Tabulated layer spacing, mean nearest-neighbour distance, ionisation energy and band gap of sheets that contain tellurium

The following table contains calculated values of the layer spacing, mean nearest-neighbour distance, ionisation energy and band gap for 7 sheets that contain tellurium. The calculations were performed in the unnamed code with r2SCAN+D3(BJ)-ATM.

```
crystal	form	layer spacing (Å)	mean nearest-neighbour distance (Å)	ionisation energy (eV)	band gap (eV)
CdMoTeO6	2 layers	9.052	1.86	8.30	3.5
GaTeCl	2 layers	7.295	2.33	6.82	2.6
Y2Te2Se	parallel, Te over Te	10.905	2.97	6.15	1.3
MoTeSe	3 layers	7.027	2.59	5.05	1.1
GeBiTe3	3 layers	7.315	2.67	5.16	0.9
GeSbTe3	2 layers	7.219	2.65	4.89	0.7
ScSbTe3	3 layers	10.389	2.92	5.37	0.5
```

As a rule, though not without exceptions, the crystals with the larger band gap are also those with the higher ionisation energy. One exception is MoTeSe, compared with ScSbTe3. Although the band gap of MoTeSe is larger (1.1 eV against 0.5 eV), its ionisation energy (5.05 eV) is lower than that of ScSbTe3 (5.37 eV). Of the crystals in the table, CdMoTeO6 has the largest band gap, at 3.5 eV, and ScSbTe3 has the smallest, at 0.5 eV.